The table below lists 7 films that contain nitrogen with their density of states near the Fermi level and work function, all calculated with optB88-vdW in SIESTA 5.4.2. The crystal structures were relaxed with r2SCAN beforehand, and these calculations use those geometries.

```
crystal,crystal structure,film,DOS within 0.2 eV of the Fermi level (states/eV per atom),work function (eV)
ZrN(001),rock salt,11.4 Å,0.35,2.35
Zr3N2(0001),R-3c,7.8 Å,0.59,4.13
Nb2Cr2CN(110),P4mm,8.6 Å,0.62,4.17
HfTiCrN3(010),Imm2,8.6 Å,0.24,3.10
ZrTi4N5(001),Immm,7.6 Å,0.57,2.93
HfTi2CN2(10-10),P-3m1,10.7 Å,0.38,3.79
TaMoN(101),P4/nmm,5.7 Å,0.76,4.30
```

The density of states near the Fermi level ranges from 0.24 states/eV per atom for HfTiCrN3(010) up to 0.76 states/eV per atom for TaMoN(101). There is a tendency for the work function to be larger where the density of states near the Fermi level is higher.

Compare ZrN(001) with HfTiCrN3(010): at 0.35 states/eV per atom against 0.24 states/eV per atom, the density of states near the Fermi level of ZrN(001) is higher, while its work function of 2.35 eV is smaller than the 3.10 eV of HfTiCrN3(010). Averaged over the 3 entries that contain titanium, the density of states near the Fermi level is 0.40 states/eV per atom. The remaining crystals average 0.58 states/eV per atom.